Consider the following 11 crystals of space group P-4m2. Their density and volume per atom were calculated using MACE at the MACE-MPA-0 level, and the results are given in the table. Unlike the other columns, the mean atomic mass needs no calculation beyond the formula itself.

| crystal | density (g/cm³) | volume per atom (Å³) | mean atomic mass (u) |
|---|---|---|---|
| GaAlN2 | 4.641 | 11.155 | 31 |
| Zr2GeSnO8 | 6.074 | 11.432 | 42 |
| TiV3Cr8 | 6.655 | 12.822 | 51 |
| TiCo3Ir3Mo | 13.991 | 13.312 | 112 |
| Na3Ag3I2O2 | 5.488 | 20.528 | 68 |
| ZrTiPd2Sn2 | 7.829 | 20.834 | 98 |
| Zr2AlBiTe2 | 7.800 | 23.901 | 112 |
| HfGeSn2O8 | 3.080 | 27.702 | 51 |
| AlIn2AuSb4 | 5.942 | 32.856 | 118 |
| ZnCdTe2 | 5.420 | 33.167 | 108 |
| MnHgTe2 | 6.092 | 34.803 | 128 |

The volume per atom is largest for MnHgTe2 (34.803 Å³) and smallest for GaAlN2 (11.155 Å³). As a general tendency, where the volume per atom is larger, the mean atomic mass is higher too. This does not hold for every pair. Although the volume per atom of HfGeSn2O8 (27.702 Å³) is larger than that of TiCo3Ir3Mo (13.312 Å³), the mean atomic mass of HfGeSn2O8 is lower: 51 u against 112 u. Averaged over the 3 crystals that contain tellurium, the volume per atom comes to 30.624 Å³, compared with 18.830 Å³ for the rest.